Listed below are the shear modulus, effective electron mass, formation energy and band gap of 14 crystals that contain rubidium. None of the values is taken from experiment: each was calculated with PBE, with the unnamed plane-wave code used for the runs.

```
crystal       structure  shear modulus (GPa)  electron mass (mₑ)  formation energy (eV/atom)  band gap (eV)
RbKSn2O3           R-3m                19.05                0.33                      −1.418           1.28
Rb2PtBr3Cl3         R3m                 5.35                0.71                      −1.200           1.60
CsRbPtBr3Cl3        R3m                 4.89                0.79                      −1.216           1.68
RbLuSO              R3m                33.76                0.36                      −2.139           2.07
Rb3KHg2O4          Amm2                11.85                0.74                      −1.050           2.11
RbNaH2O2             Pm                 5.71                0.53                      −1.261           2.53
Rb4BrClF2          P4/m                 6.45                0.43                      −2.188           3.66
Cs2Rb3KBr6         Cmmm                 6.52                0.33                      −1.790           3.98
Cs2RbBr3         I4/mmm                 5.41                0.39                      −1.860           4.21
Rb2ClF           P4/mbm                 6.84                0.45                      −2.228           4.39
Cs2Rb2BrCl3        P4mm                 6.75                0.36                      −1.906           4.58
Cs2RbCl3         I4/mmm                 6.43                0.43                      −2.000           4.79
RbCl          rock salt                 7.66                0.44                      −1.990           4.83
RbF           rock salt                13.16                0.48                      −2.654           5.51
```

The highest formation energy in the table is found for Rb3KHg2O4, at −1.050 eV/atom, and the lowest formation energy for RbF, at −2.654 eV/atom. On the whole, a higher formation energy is accompanied by a smaller band gap, though some exceptions occur. Exceptions do occur. For Rb3KHg2O4, a formation energy of −1.050 eV/atom is found together with a band gap of 2.11 eV, and for RbKSn2O3, a formation energy of −1.418 eV/atom together with a band gap of 1.28 eV. Thus Rb3KHg2O4 has the higher formation energy, but its band gap is larger. A second departure from the trend is seen for Cs2Rb3KBr6 and RbLuSO. Here the higher formation energy is held by Cs2Rb3KBr6, at −1.790 eV/atom as opposed to −2.139 eV/atom, whereas its band gap of 3.98 eV is larger than the value of 2.07 eV calculated for RbLuSO. The table may be divided into the 3 crystals that contain fluorine and the others. The mean formation energy is −2.357 eV/atom in the first group and −1.621 eV/atom in the second.